A data brief on crystals that contain antimony: band gap and shear modulus

The table below gives the band gap and shear modulus of 11 crystals that contain antimony, calculated with PBE+D3(BJ) in VASP.

\begin{tabular}{lrrr}
\hline
crystal & structure & band gap (eV) & shear modulus (GPa) \\
\hline
BiSbS2I2 & Pmn2\_1 & 1.6 & 12.6 \\
Sb2S2IBr & Pmn2\_1 & 1.7 & 13.1 \\
Sb2Te2ICl & P3m1 & 0.6 & 13.8 \\
NbSbN2Cl2 & R3m & 0.0 & 16.8 \\
Tl2BiSb & P4/mmm & 0.0 & 17.9 \\
NiSbTe4 & P2/m & 0.0 & 20.4 \\
Sb2TeSeS & Pm & 0.3 & 22.1 \\
Sb2TeSeS & P2/m & 0.4 & 24.2 \\
Sb2AsPO8 & Pm & 3.0 & 24.7 \\
Sb4Te3Se3 & P2/m & 0.0 & 24.9 \\
AlSb & zinc blende & 1.2 & 29.3 \\
\hline
\end{tabular}

Among these crystals, AlSb has the highest shear modulus (29.3 GPa) and BiSbS2I2 the lowest (12.6 GPa). In this table, the band gap and the shear modulus show no clear relation to each other. The 3 crystals that contain iodine have a mean shear modulus of 13.2 GPa, while the others have a mean of 22.5 GPa.